**Crystals of three elements: volume per atom and minimum optical phonon frequency**

The table below lists the volume per atom and minimum optical phonon frequency of 9 crystals of three elements, calculated with PBE in VASP 6.6.1.

\begin{tabular}{lrrr}
\hline
crystal & structure & volume per atom (Å³) & min. optical phonon at Γ (cm⁻¹) \\
\hline
Sr3SiSe & P3m1 & 35.482 & 40.67 \\
KSn3P3 & Pnma & 29.457 & 14.30 \\
In2SeS2 & C2 & 24.192 & 50.10 \\
ScHgGe & half-Heusler & 23.323 & 122.50 \\
Zr3Te2S & R32 & 22.240 & 111.85 \\
NaAuO2 & C2/m & 14.165 & 101.44 \\
VGaC2 & P6\_3mc & 12.301 & 81.97 \\
Hf2CN & P-3m1 & 12.165 & 131.36 \\
HfTiN2 & Pmmn & 10.691 & 123.25 \\
\hline
\end{tabular}

The volume per atom and the minimum optical phonon frequency mostly moved in opposite directions: where the volume per atom was larger, the minimum optical phonon frequency was usually lower. ScHgGe and VGaC2 went against the tendency. The volume per atom was larger for ScHgGe (23.323 Å³) than for VGaC2 (12.301 Å³), while the minimum optical phonon frequency of ScHgGe (122.50 cm⁻¹) was higher than that of VGaC2 (81.97 cm⁻¹). VGaC2 and Hf2CN had nearly the same volume per atom (12.301 Å³ and 12.165 Å³) but clearly different minimum optical phonon frequencies (81.97 cm⁻¹ and 131.36 cm⁻¹). As a rule, PBE volumes are slightly larger than measured ones, and the densities correspondingly slightly too low.